## A table of films that contain hafnium with their work function, density of states near the Fermi level and mean nearest-neighbour distance

We consider 6 films that contain hafnium. Their work function, density of states near the Fermi level and mean nearest-neighbour distance, given in the table, are results of r2SCAN+D3(BJ) calculations carried out in the unnamed plane-wave code.

| crystal | crystal structure | film | work function (eV) | DOS within 0.2 eV of the Fermi level (states/eV per atom) | mean nearest-neighbour distance (Å) |
|---|---|---|---|---|---|
| HfTaNbC3(010) | Imm2 | 4.5 Å | 3.096 | 0.37 | 2.17 |
| HfAl2(10-10) | P6_3/mmc | 9.1 Å | 3.885 | 0.41 | 2.71 |
| Hf4N3(100) | I4/mmm | 11.2 Å | 2.793 | 0.42 | 2.21 |
| HfP(11-20) | P6_3/mmc | 9.1 Å | 3.917 | 0.46 | 2.51 |
| HfRh3(111) | Cu3Au type | 11.2 Å | 4.536 | 0.92 | 2.71 |
| HfCd(110) | P4/nmm | 4.3 Å | 3.782 | 0.96 | 2.99 |

A larger mean nearest-neighbour distance is generally accompanied by a higher density of states near the Fermi level in this table. Consider, as a counterexample, HfAl2(10-10) and HfP(11-20). The mean nearest-neighbour distance is 2.71 Å for HfAl2(10-10) and 2.51 Å for HfP(11-20), whereas the density of states near the Fermi level is 0.41 states/eV per atom and 0.46 states/eV per atom, so the density of states near the Fermi level of HfAl2(10-10) is lower despite its larger mean nearest-neighbour distance.